## Results for crystals that contain barium: effective electron mass and volume per atom

Below are 15 crystals that contain barium. Their effective electron mass and volume per atom come from calculations with PBEsol, run in VASP 6.6.1.

| crystal | structure | electron mass (mₑ) | volume per atom (Å³) |
|---|---|---|---|
| BaNiSe2 | R-3m | 1.3 | 23.49 |
| Ba3Sn4PbO12 | Pmm2 | 0.3 | 14.00 |
| BaCaHfSnO6 | I-4 | 0.4 | 13.44 |
| Ba6TiSiO10 | I-42m | 1.7 | 17.02 |
| Ba3Ti2SnO9 | P4/mmm | 0.6 | 13.15 |
| BaPbTe2 | P4/mmm | 0.1 | 37.91 |
| BaY2HfO6 | R32 | 0.5 | 14.97 |
| BaSr3F8 | Pm-3m | 0.5 | 16.78 |
| Ba3Sn2O7 | I4/mmm | 0.4 | 15.30 |
| BaCaBr2F2 | R3m | 0.4 | 25.83 |
| Ba2Sr2ZrHf3O12 | P4mm | 0.5 | 14.13 |
| BaNi2N2O8 | R-3 | 6.6 | 10.46 |
| Ba3Nb2SnO9 | P6_3/mmc | 1.1 | 15.99 |
| BaLiTiNbO6 | F-43m | 0.5 | 12.29 |
| BaSrSn2O4 | P2_1 | 0.7 | 18.37 |

The effective electron mass is largest for BaNi2N2O8 (6.6 mₑ) and smallest for BaPbTe2 (0.1 mₑ). The effective electron mass does not follow the volume per atom in any obvious way. Neither one rises or falls with the other across the table.